Computed maximum shift of a host atom and outward shift of the neighbours for point defects in crystals that contain silicon

Calculations with Tersoff in LAMMPS have now been completed for 12 point defects in crystals that contain silicon, and the table presents the resulting maximum shift of a host atom and outward shift of the neighbours.

```
crystal,crystal structure,defect,max. shift of a host atom (Å),mean outward shift of neighbours (Å)
Si7C,P-4m2,"Si vacancy (site 2 of 4), cell of 31 atoms",0.102,0.10
Si15C,Amm2,"Si vacancy (site 8 of 11), cell of 31 atoms",0.595,0.39
Si11Ge3,Cm,"Si vacancy (site 10 of 11), cell of 55 atoms",0.259,0.23
SiGe2,C2/m,"Ge vacancy (site 3 of 4), cell of 35 atoms",2.517,-0.63
Si4Ge3,Cm,"Ge-on-Si antisite (site 4 of 8), cell of 28 atoms",0.035,0.03
SiGe,Imm2,"Si-on-Ge antisite (next to 3 Ge and 1 Si), cell of 32 atoms",0.034,-0.03
Si9Ge,R3m,"Si vacancy (site 1 of 9), cell of 29 atoms",2.513,-0.62
SiGe3,P2_1/m,"Ge vacancy (site 1 of 3), +2% biaxial strain in the (001) plane, cell of 31 atoms",0.901,-0.24
Si3Ge5,R3m,"Si vacancy (site 3 of 3), cell of 31 atoms",0.127,0.12
Si7Ge5,Cm,"Ge vacancy (site 2 of 5), cell of 23 atoms",0.148,0.12
Si2C,Imm2,"Si vacancy (next to 2 C), cell of 29 atoms",0.381,0.30
Si5Ge3,Amm2,"Si vacancy (next to 2 Ge and 2 Si), cell of 31 atoms",0.232,0.19
```

The values of outward shift of the neighbours are bounded by those of the Si vacancy in Si15C and the Ge vacancy in SiGe2, at 0.39 Å and -0.63 Å respectively. The values of outward shift of the neighbours and maximum shift of a host atom do not appear to be related in any systematic way here. Averaged over the 3 crystals that contain carbon, the outward shift of the neighbours is 0.26 Å. For the remaining crystals the mean is -0.09 Å.